Calculations with RPBE, carried out in GPAW, yielded the electron affinity and minimum direct gap of the 10 films that contain sulfur shown in the table. Before the present calculations, all structures had been relaxed using PBE.

```
crystal            crystal structure                   film  electron affinity (eV)  minimum direct gap (eV)
BeS(110)                 zinc blende                 15.5 Å                     2.0                     4.63
ZnS(110)                 zinc blende                  3.8 Å                     2.9                     3.15
Zn2CdS3(100)                   I-4m2                  3.9 Å                     3.2                     2.65
Zn2SeS(11-20)                   P3m1                  7.9 Å                     3.5                     2.43
Cs3Na6B3S2O7(100)                  –  9 Å, S at the surface                     1.5                     1.89
InCuSeS(11-20)                   R3m                  4.0 Å                     3.6                     1.51
Pb2SeS(11-20)                   R-3m                  8.6 Å                     3.3                     1.39
Ge3TeSeS(010)                     Cm                  6.0 Å                     4.1                     1.03
PtS(101)                    P4_2/mmc                  9.2 Å                     5.0                     0.58
Ti2SO3(100)                        –  9 Å, S at the surface                     6.0                     0.23
```

Values of electron affinity extend from 1.5 eV, calculated for Cs3Na6B3S2O7(100), up to 6.0 eV, calculated for Ti2SO3(100). A general tendency is observed for the electron affinity to fall as the minimum direct gap rises. An exception is formed by ZnS(110) and Cs3Na6B3S2O7(100): ZnS(110) has the larger minimum direct gap (3.15 eV against 1.89 eV), yet its electron affinity is larger (2.9 eV against 1.5 eV).